# Calculated Fermi velocity and volume per atom for crystals that contain gold

The following Fermi velocity and volume per atom of 10 crystals that contain gold were calculated with GPAW at the PBEsol level. The formula alone fixes the mean atomic mass, so this column is not a computed result.

```
crystal            mean Fermi velocity (×10⁵ m/s)  mean atomic mass (u)  volume per atom (Å³)
InAuSeS (R3m)                               5.674                 105.7                  20.3
GaAuSn (I4mm)                              10.721                 128.5                  20.1
ZrAu (CsCl type)                            3.616                 144.1                  19.4
AuBiSeO (R3m)                               3.618                 125.2                  19.1
LiScAuSn (F-43m)                            4.149                  91.9                  18.1
AuPd3 (Cmmm)                                2.731                 129.1                  15.3
Ni2AuPb (Heusler)                           5.784                 130.4                  15.0
CuAu (Pmmn)                                10.462                 130.3                  14.5
Ni2AuSb (Heusler)                           5.332                 109.0                  14.5
Cu2AgAu (Pmm2)                              9.348                 108.0                  14.5
```

Among these crystals, the highest Fermi velocity belongs to GaAuSn and the lowest Fermi velocity to AuPd3. Knowing the Fermi velocity of a crystal here says little about its volume per atom. With Fermi velocities of 5.674 ×10⁵ m/s and 5.784 ×10⁵ m/s, InAuSeS and Ni2AuPb are almost alike in Fermi velocity, yet their volumes per atom differ clearly: 20.3 Å³ against 15.0 Å³.